Single layers that contain carbon and their band gap and ionisation energy

We report the band gap and ionisation energy of 9 single layers that contain carbon. The values were obtained from PBEsol calculations in VASP.

```
crystal     band gap (eV)  ionisation energy (eV)
SnC                   1.1                   4.621
GeSnC2                1.8                   4.741
C                     0.0                   4.371
Si3C5                 1.4                   4.950
GeC                   2.1                   4.906
Ge5P6C                0.6                   5.648
Si5C3                 1.3                   4.907
VPC2                  0.3                   6.319
SiGe10P12C            1.2                   5.692
```

Across the table, the ionisation energy spans from 4.371 eV for C up to 6.319 eV for VPC2. We find no clear link between the band gap and the ionisation energy in this set. A mean ionisation energy of 5.886 eV is found for the 3 crystals that contain phosphorus, while the other crystals average 4.749 eV.